## Crystals of space group Amm2 that contain boron and their calculated shear modulus, maximum zone-centre phonon frequency without LO shift, bulk modulus and minimum optical phonon frequency

The table below lists the shear modulus, maximum zone-centre phonon frequency without LO shift, bulk modulus and minimum optical phonon frequency of 10 crystals of space group Amm2 that contain boron, all calculated with PET-OMat-S in UPET.

```json
[
  {"crystal": "AlB3N4", "shear modulus (GPa)": 207.2, "max. phonon at Γ, no LO shift (cm⁻¹)": 1048.1, "bulk modulus (GPa)": 295.9, "min. optical phonon at Γ (cm⁻¹)": 307.16},
  {"crystal": "Co3Ni5B4", "shear modulus (GPa)": 104.8, "max. phonon at Γ, no LO shift (cm⁻¹)": 540.3, "bulk modulus (GPa)": 257.0, "min. optical phonon at Γ (cm⁻¹)": 135.57},
  {"crystal": "NbMnB2", "shear modulus (GPa)": 165.2, "max. phonon at Γ, no LO shift (cm⁻¹)": 781.8, "bulk modulus (GPa)": 236.6, "min. optical phonon at Γ (cm⁻¹)": 228.24},
  {"crystal": "FeCoB", "shear modulus (GPa)": 116.1, "max. phonon at Γ, no LO shift (cm⁻¹)": 532.2, "bulk modulus (GPa)": 234.2, "min. optical phonon at Γ (cm⁻¹)": 154.46},
  {"crystal": "Ti6BC3", "shear modulus (GPa)": 135.3, "max. phonon at Γ, no LO shift (cm⁻¹)": 702.3, "bulk modulus (GPa)": 189.0, "min. optical phonon at Γ (cm⁻¹)": 215.70},
  {"crystal": "Ti3Ga2Pd3B", "shear modulus (GPa)": 56.4, "max. phonon at Γ, no LO shift (cm⁻¹)": 470.1, "bulk modulus (GPa)": 133.3, "min. optical phonon at Γ (cm⁻¹)": 77.99},
  {"crystal": "AlB3P4", "shear modulus (GPa)": 89.0, "max. phonon at Γ, no LO shift (cm⁻¹)": 726.9, "bulk modulus (GPa)": 122.6, "min. optical phonon at Γ (cm⁻¹)": 123.45},
  {"crystal": "AlB3As4", "shear modulus (GPa)": 73.2, "max. phonon at Γ, no LO shift (cm⁻¹)": 657.7, "bulk modulus (GPa)": 102.6, "min. optical phonon at Γ (cm⁻¹)": 87.00},
  {"crystal": "AlB3Sb4", "shear modulus (GPa)": 47.5, "max. phonon at Γ, no LO shift (cm⁻¹)": 554.6, "bulk modulus (GPa)": 74.4, "min. optical phonon at Γ (cm⁻¹)": 51.92},
  {"crystal": "Al3BSbAs2P", "shear modulus (GPa)": 46.9, "max. phonon at Γ, no LO shift (cm⁻¹)": 544.7, "bulk modulus (GPa)": 74.2, "min. optical phonon at Γ (cm⁻¹)": 81.07}
]
```

There is a general tendency in the table for the shear modulus to be higher when the minimum optical phonon frequency is higher. An exception is found in Al3BSbAs2P and Ti3Ga2Pd3B, where the crystal with the higher minimum optical phonon frequency, Al3BSbAs2P (81.07 cm⁻¹ against 77.99 cm⁻¹), has the lower shear modulus, 46.9 GPa against 56.4 GPa. The highest minimum optical phonon frequency in the table belongs to AlB3N4 (307.16 cm⁻¹), the lowest to AlB3Sb4 (51.92 cm⁻¹).